We calculated the elastic constant C12, shear modulus and elastic constant C33 of 12 crystals that contain carbon with PET-OMat-S, using UPET, and list them in the table.

```
crystal              C12 (GPa)  shear modulus (GPa)  C33 (GPa)
Li2P2C (I4/mmm)          10.41                    5      30.94
In2CS (P3m1)             46.48                   33     120.93
Hf2Ti4C5 (R-3m)         164.72                   93     280.45
ZrSi5SnC5 (P3)          135.36                   63     391.27
TaSi5C6 (P31m)          108.87                  132     393.31
NbMoSiC (P3m1)          170.93                   95     414.66
TaWSi2C4 (P3m1)         134.50                   82     442.18
NbSi3C4 (P3m1)          109.55                  104     446.20
HfTiTa2Nb2C6 (P3m1)     149.20                  179     473.08
Zr2HfCN2 (I4/mmm)       168.99                  151     480.79
W3P2C (R32)             175.67                  143     504.65
Hf2W2CN3 (P-6m2)        138.81                  150     569.14
```

Among these crystals, Li2P2C has the lowest shear modulus, 5 GPa, and HfTiTa2Nb2C6 the highest, 179 GPa. Crystals with a higher shear modulus tend to have a higher elastic constant C33 as well. Not every pair fits, however. Compared with TaWSi2C4, TaSi5C6 has the higher shear modulus, 132 GPa against 82 GPa, and still its elastic constant C33 of 393.31 GPa is lower than the 442.18 GPa of TaWSi2C4. HfTiTa2Nb2C6 and W3P2C also go against the tendency. With 179 GPa for HfTiTa2Nb2C6 and 143 GPa for W3P2C, HfTiTa2Nb2C6 has the higher shear modulus, and yet its elastic constant C33 of 473.08 GPa is lower than that of W3P2C at 504.65 GPa. Among the crystals, 4 contain hafnium. Their shear modulus averages 143 GPa, while that of the others averages 82 GPa.